# Crystals of space group I422: minimum optical phonon frequency, elastic constant C12 and volume per atom

For 12 crystals of space group I422, the minimum optical phonon frequency, elastic constant C12 and volume per atom were calculated with PET-OMat-S using UPET 0.3.1. The results are given below.

| crystal | min. optical phonon at Γ (cm⁻¹) | C12 (GPa) | volume per atom (Å³) |
|---|---|---|---|
| Al4CuRh | 126.5 | 127.88 | 15.390 |
| Al4CuIr | 114.2 | 144.56 | 15.488 |
| Al4CuRu | 101.5 | 105.39 | 15.687 |
| Ga4CuIr | 84.8 | 109.73 | 15.941 |
| ZnAl4Pd | 79.9 | 82.54 | 16.260 |
| ScNbGe4 | 75.5 | 66.01 | 19.278 |
| In4NiCu | 71.6 | 59.41 | 19.311 |
| In4CuPd | 62.8 | 56.03 | 20.586 |
| In4CuAg | 43.7 | 41.78 | 21.905 |
| In4CuAu | 32.6 | 47.80 | 21.818 |
| Nb2Se8I | 31.4 | 11.12 | 28.659 |
| HgPdPb4 | -36.4 | 48.29 | 27.390 |

Of the crystals listed, Nb2Se8I has the largest volume per atom (28.659 Å³) and Al4CuRh the smallest volume per atom (15.390 Å³). As a rule, though with exceptions, the crystals with a higher minimum optical phonon frequency have a smaller volume per atom. In4CuAg and In4CuAu run against this tendency: In4CuAg has the higher minimum optical phonon frequency (43.7 cm⁻¹ against 32.6 cm⁻¹), yet its volume per atom is larger (21.905 Å³ against 21.818 Å³). For the 4 crystals that contain aluminium, the mean volume per atom is 15.706 Å³. For the remaining crystals it is 21.861 Å³. A negative frequency in the phonon table stands for an imaginary mode and shows that the structure cannot be regarded as stable in this form.